## Calculated formation energy and volume per atom of crystals of space group I4/mmm

The formation energy and volume per atom given here for 6 crystals of space group I4/mmm were calculated, with LDA as the method and SIESTA as the code. Volumes calculated with LDA are usually slightly smaller than measured ones, which makes the densities slightly too high.

| crystal | formation energy (eV/atom) | volume per atom (Å³) |
|---|---|---|
| WAs2 | 0.2268 | 17.507 |
| MgSb2 | -0.0513 | 24.124 |
| Ge3TeS2 | -0.2886 | 21.363 |
| Ge3SeS2 | -0.3673 | 20.030 |
| SnPb2TeSe2 | -0.4813 | 28.999 |
| Li2MgNb2O7 | -2.8109 | 11.139 |

At the top of the range in volume per atom sits SnPb2TeSe2 with 28.999 Å³, and at the bottom Li2MgNb2O7 with 11.139 Å³. No clear tendency links the volume per atom to the formation energy in this table.